Calculated values of transverse speed of sound and formation energy for 11 crystals with the fluorite structure are given below. All runs used PET-OMAD-S in UPET.

| crystal | transverse speed of sound (km/s) | formation energy (eV/atom) |
|---|---|---|
| SiGe2 | 1.022 | 0.32 |
| PdGe2 | 0.941 | -0.28 |
| PdSi2 | 0.985 | -0.29 |
| IrSn2 | 1.761 | -0.31 |
| PtGe2 | 0.984 | -0.36 |
| PdSn2 | 1.294 | -0.44 |
| RhSn2 | 1.875 | -0.45 |
| PtSn2 | 1.156 | -0.48 |
| LuH2 | 3.205 | -0.60 |
| ScH2 | 4.439 | -0.77 |
| CaCl2 | 2.408 | -2.42 |

The highest formation energy in the table was found for SiGe2, at 0.32 eV/atom. The lowest formation energy was that of CaCl2, at -2.42 eV/atom. The table showed a tendency for the transverse speed of sound to be lower in crystals whose formation energy was higher. One case ran the other way: SiGe2, with the higher formation energy (0.32 eV/atom against -0.36 eV/atom for PtGe2), had a transverse speed of sound of 1.022 km/s, higher than the 0.984 km/s of PtGe2. Another exception was found for IrSn2 and PtSn2. IrSn2 showed a higher formation energy than PtSn2, -0.31 eV/atom against -0.48 eV/atom, while its transverse speed of sound was higher, 1.761 km/s against 1.156 km/s.